Calculations with PBEsol in VASP were carried out for 15 crystals of three elements, and the resulting mean nearest-neighbour distance, density and formation energy are collected in the table.

\begin{tabular}{lrrr}
\hline
crystal & mean nearest-neighbour distance (Å) & density (g/cm³) & formation energy (eV/atom) \\
\hline
Ni3Sn2Bi2 (Cm) & 2.620 & 10.4 & -0.14 \\
MnAlCo2 (Heusler) & 2.435 & 7.5 & -0.36 \\
AgSnAs (P4\_2/mmc) & 2.607 & 6.6 & 0.23 \\
Mg4TeS3 (Pm-3m) & 2.700 & 3.4 & -1.20 \\
CrMoC2 (Pmm2) & 2.080 & 7.8 & -0.11 \\
Hg2TeSe (R3m) & 2.700 & 7.9 & -0.16 \\
Li2CrO4 (Cmcm) & 1.749 & 2.9 & -2.06 \\
Fe2Ni5Pt (Cmmm) & 2.468 & 11.0 & -0.11 \\
Nb2CN (Cmmm) & 2.178 & 8.2 & -0.95 \\
Ge4SeS3 (Cmmm) & 2.679 & 4.9 & -0.26 \\
SiPb6O8 (F-43m) & 2.006 & 7.9 & -1.50 \\
Cd4Te3S (Cm) & 2.673 & 5.7 & -0.41 \\
V6CoRh (Pm-3) & 2.368 & 7.7 & -0.27 \\
Na5InSe4 (P2\_1/m) & 2.744 & 3.5 & -0.97 \\
Ca2HN (P-3m1) & 2.445 & 2.5 & -0.82 \\
\hline
\end{tabular}

The values of mean nearest-neighbour distance show no clear dependence on formation energy here. The largest mean nearest-neighbour distance in the table is found for Na5InSe4 (2.744 Å), and the smallest mean nearest-neighbour distance for Li2CrO4 (1.749 Å).